We begin with a table of 11 crystals with the cubic Laves structure and their density and lattice parameter a. The values come from calculations with PET-OMat-S, carried out in UPET 0.3.1. Unlike the other columns, the mean atomic mass does not come from the calculations but from the formula of each crystal.

| crystal | density (g/cm³) | mean atomic mass (u) | a (Å) |
|---|---|---|---|
| ZrCr2 | 7.2 | 65.07 | 7.1295 |
| MgAg2 | 6.7 | 80.02 | 7.8140 |
| ZrW2 | 13.5 | 152.97 | 7.6638 |
| CaRh2 | 7.6 | 81.97 | 7.5602 |
| SrRh2 | 8.3 | 97.81 | 7.7619 |
| GdZn2 | 8.1 | 96.00 | 7.7807 |
| BaRh2 | 9.1 | 114.38 | 7.9539 |
| NaCu2 | 5.3 | 50.03 | 7.2185 |
| GdFe2 | 9.4 | 89.65 | 7.2530 |
| NbMo2 | 9.1 | 94.94 | 7.4584 |
| NbCu2 | 8.8 | 73.33 | 6.9351 |

If we compare the mean atomic mass with the density, we see a general tendency for a higher mean atomic mass to come with a higher density. The tendency is not without exceptions. Compare SrRh2 with GdFe2: the mean atomic mass of SrRh2, 97.81 u, is higher than the 89.65 u of GdFe2, and yet the density of SrRh2, 8.3 g/cm³, is lower than that of GdFe2, 9.4 g/cm³. Although the atoms of SrRh2 are heavier, it is the less dense of the two. They take up more room, 19.485 Å³ per atom against 15.898 Å³ for GdFe2, and since density is the mean atomic mass divided by the volume per atom, this explains the difference.